Crystals that contain yttrium: mean nearest-neighbour distance and formation energy

We calculate the mean nearest-neighbour distance and formation energy of 15 crystals that contain yttrium with SevenNet-l3i5, using SevenNet, and collect the results in the table below. The formula gives the mean atomic mass, so no calculation enters it.

| crystal | structure | mean nearest-neighbour distance (Å) | mean atomic mass (u) | formation energy (eV/atom) |
|---|---|---|---|---|
| ErYAg6 | R-3m | 2.979 | 112.92 | -0.23 |
| Y2Zn4CoPb4 | Pmm2 | 2.899 | 120.64 | -0.18 |
| YGaSn | P-62m | 2.877 | 92.45 | -0.55 |
| YGa3Pt | I-4m2 | 2.637 | 98.63 | -0.69 |
| YGaNi3Bi | P-6m2 | 2.609 | 90.61 | -0.27 |
| YAlSe3 | P6_3/mmc | 2.605 | 70.56 | -1.25 |
| YTaSe4 | C2/c | 2.575 | 97.62 | -1.09 |
| Y4PN3 | Pm-3m | 2.570 | 53.58 | -1.45 |
| LuYO3 | R-3c | 2.184 | 62.37 | -3.46 |
| NaYSn2O6 | P4/mmm | 2.178 | 44.53 | -1.98 |
| YGaIn2N4 | Cm | 2.084 | 55.54 | -0.40 |
| YGaO3 | R-3c | 2.040 | 41.33 | -2.63 |
| LuYMgO4 | I4mm | 2.023 | 50.31 | -3.07 |
| YScAl2O6 | R32 | 1.951 | 28.38 | -3.21 |
| YPO4 | I4_1/amd | 1.686 | 30.65 | -3.03 |

The table places ErYAg6 at one end of the mean nearest-neighbour distance range, with 2.979 Å, and YPO4 at the other, with 1.686 Å. In most cases, a higher mean atomic mass goes together with a larger mean nearest-neighbour distance. One departure is seen for YTaSe4, whose mean atomic mass of 97.62 u is higher than the 90.61 u of YGaNi3Bi, while its mean nearest-neighbour distance of 2.575 Å is smaller than the 2.609 Å of YGaNi3Bi.